## Crystals of two elements: calculated Fermi velocity, Young's modulus and density of states near the Fermi level

Using SIESTA 5.4.2 with LDA, we calculated the Fermi velocity, Young's modulus and density of states near the Fermi level of 9 crystals of two elements, and the results are collected in the table.

| crystal | structure | mean Fermi velocity (×10⁵ m/s) | Young's modulus (GPa) | DOS within 0.2 eV of the Fermi level (states/eV per atom) |
|---|---|---|---|---|
| NiPd3 | Cu3Au type | 2.68 | 194.69 | 1.8 |
| PdIr3 | Cu3Au type | 3.77 | 414.96 | 1.5 |
| NbS2 | R3m | 2.64 | 82.84 | 0.8 |
| NbIr | P4/mmm | 6.49 | 330.69 | 0.8 |
| PtSn | CsCl type | 7.50 | 39.92 | 0.5 |
| Al2Ru | antifluorite | 7.75 | 115.41 | 0.4 |
| InP | NiAs type | 7.06 | 80.24 | 0.4 |
| InTe | NiAs type | 8.51 | 64.21 | 0.3 |
| Zn2Si | antifluorite | 10.64 | 67.36 | 0.2 |

- PdIr3 has the highest Young's modulus in the table, at 414.96 GPa, and PtSn the lowest, at 39.92 GPa.
- In general, a higher density of states near the Fermi level goes with a higher Young's modulus in this table.
- PtSn and Zn2Si run against this tendency: PtSn has the higher density of states near the Fermi level of the two (0.5 states/eV per atom against 0.2 states/eV per atom), yet its Young's modulus is lower (39.92 GPa against 67.36 GPa).